## Sheets that contain sulfur: minimum direct gap, ionisation energy and electron affinity

This page collects the calculated minimum direct gap, ionisation energy and electron affinity of 17 sheets that contain sulfur, obtained with LDA in CP2K. Relaxation of the structures was done earlier with PBE+D3(BJ), not with the method used here.

| crystal | form | minimum direct gap (eV) | ionisation energy (eV) | electron affinity (eV) |
|---|---|---|---|---|
| BiSbTe2S | 2 layers | 0.6 | 5.2 | 4.7 |
| ZnGa2S4 | 2 layers | 0.9 | 5.3 | 4.5 |
| Sb4Te3S3 | single layer | 0.8 | 5.3 | 4.7 |
| Sc2Sb2Te3S3 | single layer | 1.2 | 5.3 | 4.5 |
| Bi2Sb2Te3S3 | single layer | 1.0 | 5.4 | 4.8 |
| As2S3 | 2 layers | 1.9 | 5.4 | 3.6 |
| Ga2In2TeS3 | single layer | 1.0 | 5.6 | 4.6 |
| In3TeSeS | 2 layers | 1.0 | 5.6 | 4.8 |
| Mo2SeS3 | 2 layers | 1.5 | 5.7 | 4.6 |
| InS | 5 layers | 1.2 | 5.7 | 4.5 |
| Ga3SeS2 | 2 layers | 1.5 | 5.8 | 4.3 |
| MoS2 | single layer | 1.8 | 6.0 | 4.2 |
| GaS | single layer | 2.3 | 6.3 | 4.1 |
| ZrSn2S6 | single layer | 1.2 | 6.8 | 6.0 |
| SiSn3S8 | single layer | 1.1 | 6.8 | 5.7 |
| SnS2 | 2 layers | 1.6 | 6.9 | 5.6 |
| AgSO3F | 2 layers | 1.9 | 7.0 | 5.1 |

A larger minimum direct gap tends to go with a higher ionisation energy. Compare As2S3 and SiSn3S8: the minimum direct gap of As2S3 is larger (1.9 eV against 1.1 eV), but its ionisation energy is lower (5.4 eV against 6.8 eV).

Mean ionisation energy: 6.8 eV for the 3 crystals that contain tin, 5.7 eV for the others. Of all entries, AgSO3F has the highest ionisation energy (7.0 eV) and BiSbTe2S the lowest ionisation energy (5.2 eV).